The table below lists the mean nearest-neighbour distance and effective electron mass of 18 crystals of space group Cm. All values were calculated with PBEsol in VASP 6.6.1.

| crystal | mean nearest-neighbour distance (Å) | electron mass (mₑ) |
|---|---|---|
| Y3Ga2InN6 | 2.20 | 0.2 |
| AlInO3 | 1.90 | 0.3 |
| Lu2TaAsO8 | 1.93 | 1.6 |
| Mn2TeSe | 2.50 | 1.6 |
| Li3AuH4O4 | 1.33 | 0.7 |
| ScAl2N3 | 1.92 | 0.8 |
| K4AgAuP2 | 2.85 | 0.3 |
| Y2Al3BN6 | 1.84 | 0.5 |
| AlGa4As3P2 | 2.39 | 0.1 |
| Rb3TaNb2O9 | 2.09 | 0.7 |
| RbPTeH2O3 | 1.58 | 0.6 |
| Ba2SrTi3O9 | 2.06 | 0.7 |
| YSc4Ga2N7 | 2.12 | 0.4 |
| SiGe2Sn3N8 | 1.96 | 0.2 |
| ZnSiO3 | 1.74 | 0.3 |
| Ta3BiN4O4 | 1.97 | 1.3 |
| Al5In3N8 | 1.94 | 0.2 |
| Al3Ga2InAsP5 | 2.38 | 0.2 |

The effective electron mass did not follow the mean nearest-neighbour distance in any recognizable way among these crystals. The crystals SiGe2Sn3N8 and Ta3BiN4O4 had nearly the same mean nearest-neighbour distance (1.96 Å and 1.97 Å) but clearly different values of effective electron mass (0.2 mₑ and 1.3 mₑ).